**Crystals that contain phosphorus: minimum direct gap and formation energy**

We ran PBEsol calculations in SIESTA on 10 crystals that contain phosphorus, and the table shows the resulting minimum direct gap and formation energy. The mean atomic mass is not a result of the calculations but follows directly from the chemical formula.

```
crystal           minimum direct gap (eV)  formation energy (eV/atom)  mean atomic mass (u)
Al4InP5 (R3m)                        1.94                      -0.481                 37.76
AlInP2 (R3m)                         1.64                      -0.363                 50.94
AlGaInP3 (Imm2)                      1.54                      -0.371                 50.74
AlGa2As2P (Imm2)                     1.28                      -0.394                 57.87
ScPO4 (Cmmm)                         1.06                      -2.577                 23.32
AlGa3As3P (Pm)                       1.04                      -0.375                 61.49
Al4Sb3P (P-43m)                      0.88                      -0.194                 63.02
AlTlAsP (Cc)                         0.51                      -0.153                 84.31
GaIn3P4 (R3m)                        0.49                      -0.219                 67.26
Al2SbP (P3m1)                        0.26                      -0.263                 51.67
```

Looking at the minimum direct gap, the values span from 0.26 eV for Al2SbP to 1.94 eV for Al4InP5. Crystals with a higher mean atomic mass mostly have a smaller minimum direct gap, although the trend is not strict. One exception to this is AlInP2, which has a higher mean atomic mass than ScPO4 (50.94 u against 23.32 u), yet its minimum direct gap of 1.64 eV is larger than the 1.06 eV of ScPO4. Taken as a group, the 4 crystals that contain indium have a mean minimum direct gap of 1.40 eV, the others one of 0.84 eV. Although the mean atomic mass of AlGaInP3 (50.74 u) is almost equal to that of Al2SbP (51.67 u), the two crystals differ markedly in minimum direct gap: 1.54 eV against 0.26 eV.